# Band gap and effective hole mass of sheets that contain selenium

Each row gives the calculated band gap and effective hole mass of one of 6 sheets that contain selenium (LDA, CP2K). The geometries come from an earlier relaxation with r2SCAN+D3(BJ).

| crystal | form | band gap (eV) | hole mass (mₑ) |
|---|---|---|---|
| Ga4Se3S | 2 layers | 1.44 | 2.5 |
| GaSe | 2 layers | 1.38 | 2.2 |
| ScSiSe3 | single layer | 1.23 | 0.3 |
| Ga2TeSe | 2 layers | 0.81 | 1.9 |
| In4TeSeS2 | 2 layers | 0.71 | 0.3 |
| Sn3Se5S | 2 layers | 0.61 | 0.3 |

The effective hole mass mostly rises with the band gap: a larger band gap tends to come with a larger effective hole mass. The trend fails for ScSiSe3 against Ga2TeSe. With the larger band gap (1.23 eV against 0.81 eV), ScSiSe3 has the smaller effective hole mass (0.3 mₑ against 1.9 mₑ).

Mean band gap: 1.21 eV for the 3 crystals that contain gallium, 0.85 eV for the rest. The band gap ranges from 0.61 eV for Sn3Se5S to 1.44 eV for Ga4Se3S.